### Crystals of three elements: mean nearest-neighbour distance, Young's modulus and transverse speed of sound

Below are the mean nearest-neighbour distance, Young's modulus and transverse speed of sound of 18 crystals of three elements. The values are results of MACE-MPA-0 calculations carried out with MACE 0.3.16.

| crystal | structure | mean nearest-neighbour distance (Å) | Young's modulus (GPa) | transverse speed of sound (km/s) |
|---|---|---|---|---|
| KHgTe | C2/m | 3.10 | 17 | 1.1 |
| ZnRuAs2 | R3m | 2.40 | 21 | 1.1 |
| HfGeO4 | Fmmm | 1.81 | 33 | 1.9 |
| MgFeTe2 | P-4m2 | 2.69 | 38 | 1.8 |
| LaTaTe4 | Cmc2_1 | 2.83 | 41 | 1.5 |
| Cd2SnO4 | spinel | 2.10 | 92 | 2.2 |
| Y3Sb2P | Immm | 2.95 | 105 | 2.8 |
| ZnBi2O6 | Pmn2_1 | 2.12 | 107 | 2.3 |
| Ba2Cu3O5 | Cmmm | 2.10 | 118 | 2.8 |
| Al8CoNi3 | C2/m | 2.44 | 127 | 3.4 |
| Hf2VRh | I4_1/amd | 2.80 | 147 | 2.1 |
| ScAsO4 | I4_1/a | 1.81 | 154 | 3.5 |
| CoNi2Pd3 | Amm2 | 2.58 | 157 | 2.4 |
| In3BN4 | P-43m | 1.83 | 170 | 3.1 |
| Mg4Zn3O7 | C2/m | 2.13 | 223 | 4.3 |
| Cr8CN3 | C222 | 1.92 | 230 | 3.6 |
| Y2Sc5N7 | C2/m | 2.26 | 344 | 5.5 |
| NbCr2Si6 | C222 | 2.48 | 349 | 5.2 |

The 3 crystals that contain tellurium have a mean transverse speed of sound of 1.5 km/s. For the others, the mean is 3.1 km/s. There is a tendency for the transverse speed of sound to be higher in crystals whose Young's modulus is higher. One exception is Hf2VRh. Its Young's modulus is higher than that of Y3Sb2P (147 GPa against 105 GPa), but its transverse speed of sound, 2.1 km/s, is lower than that of Y3Sb2P, 2.8 km/s.